### Lead-doped crystals: change in volume per atom, density of states near the Fermi level and distance to the site's neighbours

Each row of the table is one of 18 lead-doped crystals, and the columns give its change in volume per atom, density of states near the Fermi level and distance to the site's neighbours. The numbers were calculated in the unnamed plane-wave code with HSE06.

```
crystal,crystal structure,defect,change in volume (%),DOS within 0.4 eV of the Fermi level (states/eV per atom),mean distance to neighbours (Å)
InNi,CsCl type,"Pb-doped, cell of 32 atoms",0.78,0.31,2.71
Rh,fcc,"Pb-doped, cell of 27 atoms",2.29,0.97,2.73
La4InTe3,I4/mmm,"Pb-doped, cell of 32 atoms",0.17,0.35,3.25
AlCo,CsCl type,"Pb-doped, cell of 32 atoms",3.04,0.36,2.53
TiAl,P4/mmm,"Pb-doped, cell of 32 atoms",1.44,0.55,2.93
CuSn2Sb3,Cc,"Pb-doped, cell of 36 atoms",0.45,0.07,2.92
Al3Ni2,P-3m1,"Pb-doped, cell of 30 atoms",2.32,0.21,2.78
Mo3Sn,Pm-3n,"Pb-doped, cell of 32 atoms",0.41,0.46,2.86
PtSn2,fluorite,"Pb-doped, cell of 24 atoms",0.78,0.29,2.89
HfTi4N4,I4/m,"Pb-doped, cell of 36 atoms",2.80,0.34,2.39
CuAsS,Pnma,"Pb-doped, cell of 48 atoms",1.28,0.12,2.70
Ti3AlC,Pm-3m,"Pb-doped, cell of 40 atoms",0.77,0.47,3.00
TaAl3,I4/mmm,"Pb-doped, cell of 36 atoms",1.92,0.14,2.90
Ti5Sn3,P6_3/mcm,"Pb-doped, cell of 32 atoms",0.40,0.51,2.94
InAs,rock salt,"Pb-doped, cell of 32 atoms",1.08,0.48,2.95
In2Pt,antifluorite,"Pb-doped, cell of 24 atoms",0.88,0.37,2.81
Al3Rh2Ru,P4/mmm,"Pb-doped, cell of 24 atoms",3.32,0.16,2.66
MoP,WC type,"Pb-doped, cell of 36 atoms",3.43,0.33,2.64
```

Of the crystals listed, Pb-doped MoP has the largest change in volume per atom (3.43 %) and Pb-doped La4InTe3 the smallest (0.17 %). The change in volume per atom and the distance to the site's neighbours mostly move in opposite directions: a larger change in volume per atom usually comes with a smaller distance to the site's neighbours. Pb-doped InAs and Pb-doped Mo3Sn are an example where the tendency fails: the change in volume per atom of Pb-doped InAs is larger (1.08 % against 0.41 %), and still its distance to the site's neighbours, 2.95 Å, is larger than the 2.86 Å found for Pb-doped Mo3Sn. The mean change in volume per atom is 0.51 % among the 4 crystals that contain tin and 1.82 % among the others.